Computed band gaps for a set of crystals of three elements

For 7 crystals of three elements, the band gaps were calculated with MS2 using VASP. The results are given in the table below. Before the properties were calculated, each structure had been relaxed at the r2SCAN+D3(BJ) level. The mean atomic mass in the table was obtained from the chemical formula and was not a result of the calculations.

| crystal | structure | mean atomic mass (u) | band gap (eV) |
|---|---|---|---|
| HfNbTe4 | P2/m | 130.30 | 0.00 |
| WSnS4 | P-6m2 | 71.80 | 0.18 |
| NbMo3S8 | Pmm2 | 53.10 | 0.00 |
| ZnSn5O6 | P4mm | 62.91 | 0.35 |
| SbI3Cl8 | P-1 | 65.51 | 1.59 |
| HfWS4 | P-6m2 | 81.76 | 0.00 |
| WTeSe | R3m | 130.14 | 0.95 |

No clear relation between the mean atomic mass and the band gap was found in this table. The mean band gap was 0.06 eV among the 3 crystals that contain sulfur and 0.72 eV among those that did not. Although the mean atomic mass of HfNbTe4 (130.30 u) was close to that of WTeSe (130.14 u), the band gap differed markedly, at 0.00 eV against 0.95 eV.